Band gaps for a set of crystals of space group F-43m

For 15 crystals of space group F-43m, the table shows the band gaps. These were obtained from HSE06 calculations in VASP. All structures had first been relaxed with PBEsol. The mean atomic mass is not a result of the calculations. It follows from the formula. Whether each crystal can be made is not settled by such calculations. Some of them exist only on paper.

| crystal | mean atomic mass (u) | band gap (eV) |
|---|---|---|
| WTeS | 114.50 | 0.0 |
| LiAlNi4Se8 | 64.32 | 0.0 |
| SrTiGaIr | 99.36 | 1.0 |
| TiMnRhGe | 69.59 | 1.1 |
| LiLu4InS8 | 77.01 | 1.8 |
| Ga2AsP | 61.34 | 1.9 |
| MgIn4CdO8 | 51.71 | 3.0 |
| NaLiAg6I8 | 105.77 | 3.0 |
| LaTiAlSnO6 | 42.85 | 3.1 |
| HgSO4 | 49.44 | 3.7 |
| BaSrHfTiO6 | 54.73 | 4.0 |
| CsLiNiF6 | 34.73 | 4.0 |
| BaSrTiSnO6 | 48.75 | 4.7 |
| Mg4SiSnO8 | 26.57 | 5.0 |
| Cs2KGaCl6 | 58.73 | 5.3 |

If only the 6 crystals that contain oxygen are counted, the mean band gap is 3.9 eV. The other crystals give a mean of 2.0 eV. As a tendency, the mean atomic mass is lower in crystals whose band gap is larger. This does not hold for every pair. Cs2KGaCl6 does not fit the pattern when set beside LaTiAlSnO6. Its band gap is larger (5.3 eV against 3.1 eV). Its mean atomic mass is higher (58.73 u against 42.85 u).